**Minimum direct gap, mean nearest-neighbour distance and electron affinity of films with (11-20) faces that contain arsenic**

To get a feel for how such data can be read, we start from a table of 7 films with (11-20) faces that contain arsenic. Their minimum direct gap, mean nearest-neighbour distance and electron affinity were calculated with r2SCAN+rVV10 in the unnamed code.

```
crystal            crystal structure    film  minimum direct gap (eV)  mean nearest-neighbour distance (Å)  electron affinity (eV)
RbPb2AsBr2(11-20)              P-6m2   8.6 Å                     1.13                               3.0140                   3.186
Al4SbAsP2(11-20)                 R3m   8.0 Å                     1.51                               2.3873                   4.211
GaInAs2(11-20)                  P3m1  10.4 Å                     1.29                               2.4977                   3.975
ZnInAsTe(11-20)                  R3m  10.7 Å                     1.14                               2.5179                   4.117
Zn2AsBr(11-20)                   R3m  10.1 Å                     1.22                               2.3896                   3.990
BaMg2As2(11-20)                P-3m1   8.9 Å                     1.66                               2.7454                   2.544
Al5As3P2(11-20)                  R3m   8.0 Å                     1.80                               2.3780                   4.227
```

Of all the crystals listed, Al5As3P2(11-20) has the largest electron affinity (4.227 eV) and BaMg2As2(11-20) the smallest (2.544 eV). There is a clear inverse trend between the mean nearest-neighbour distance and the electron affinity. On the whole, the crystals with a larger mean nearest-neighbour distance show a smaller electron affinity. The comparison of RbPb2AsBr2(11-20) with BaMg2As2(11-20) goes against the trend. Although RbPb2AsBr2(11-20) has the larger mean nearest-neighbour distance of the two, 3.0140 Å rather than 2.7454 Å, its electron affinity is larger: 3.186 eV against 2.544 eV.